# A table of band gap, ionisation energy and electron affinity for films with (001) faces that contain oxygen

We worked through 7 films with (001) faces that contain oxygen in Quantum ESPRESSO, computing the band gap, ionisation energy and electron affinity of each with HSE06, and the results went into the table below. The structures we used had already been relaxed with r2SCAN, a different method from the one used here.

| crystal | crystal structure | film | band gap (eV) | ionisation energy (eV) | electron affinity (eV) |
|---|---|---|---|---|---|
| CaMoO4(001) | I4_1/a | 11.3 Å | 4.79 | 8.50 | 3.713 |
| CaSO4(001) | Cmcm | 7.0 Å | 7.13 | 8.36 | 1.228 |
| TiO2(001) | Pbcn | 9.8 Å | 4.02 | 8.02 | 4.004 |
| SiO2(001) | rutile | 12.1 Å | 4.43 | 7.79 | 3.358 |
| LiScO2(001) | P4_12_12 | 6.6 Å | 4.51 | 5.88 | 1.374 |
| ZrTiO4(001) | P2_1 | 5.1 Å | 4.16 | 5.54 | 1.381 |
| BaO(001) | rock salt | 8.4 Å | 2.94 | 3.84 | 0.899 |

Crystals whose band gap was larger usually had an ionisation energy that was higher as well, with some exceptions. One exception was LiScO2(001) against TiO2(001). LiScO2(001) had the larger band gap (4.51 eV against 4.02 eV), yet its ionisation energy was lower, 5.88 eV against 8.02 eV.